Below are 9 point defects in crystals that contain hafnium. Their maximum shift of a host atom, defect formation energy and outward shift of the neighbours come from calculations with SevenNet-0, run in SevenNet.

```
crystal    crystal structure                                              defect  max. shift of a host atom (Å)  defect formation energy (eV)  mean outward shift of neighbours (Å)
Mg2Hf3O8              P6_3mc          Mg vacancy (4-fold site), cell of 25 atoms                           0.23                         7.439                                 0.213
CaHfO2F2                 R3m                        Ca vacancy, cell of 23 atoms                           0.16                         9.546                                 0.123
Hf5CN4                  I4/m  Hf vacancy (next to 2 C and 4 N), cell of 29 atoms                           0.15                         2.998                                 0.094
HfTaNbC3                Imm2                 Hf-on-Ta antisite, cell of 30 atoms                           0.03                        -0.744                                 0.030
ZrHf2CN2               P-3m1                 Zr-on-Hf antisite, cell of 24 atoms                           0.03                         0.187                                 0.023
Hf2Si2PI                P4mm                         I vacancy, cell of 23 atoms                           0.03                         2.573                                 0.009
HfAl3                 I4/mmm          Al vacancy (site 2 of 3), cell of 31 atoms                           0.04                         1.713                                -0.009
Sr2ZrHfO6               Pmna                 Hf-on-Zr antisite, cell of 40 atoms                           0.03                        -0.800                                -0.024
ZrHfSi2O8              I-4m2           O vacancy (site 1 of 2), cell of 35 atoms                           0.22                         6.067                                -0.195
```

Sorting the rows by defect formation energy reveals a pattern. Crystals whose defect formation energy is higher tend to have a maximum shift of a host atom that is larger, though not in every case. Not every pair fits. Compare the Ca vacancy in CaHfO2F2 (defect formation energy 9.546 eV, maximum shift of a host atom 0.16 Å) with the Mg vacancy in Mg2Hf3O8 (defect formation energy 7.439 eV, maximum shift of a host atom 0.23 Å). The defect formation energy is higher for the Ca vacancy in CaHfO2F2, and yet the maximum shift of a host atom is smaller. The defect formation energy is highest for the Ca vacancy in CaHfO2F2 (9.546 eV) and lowest for the Hf-on-Zr antisite in Sr2ZrHfO6 (-0.800 eV). These defect energies are for neutral defects. The atoms that are added or removed are exchanged with the pure elements.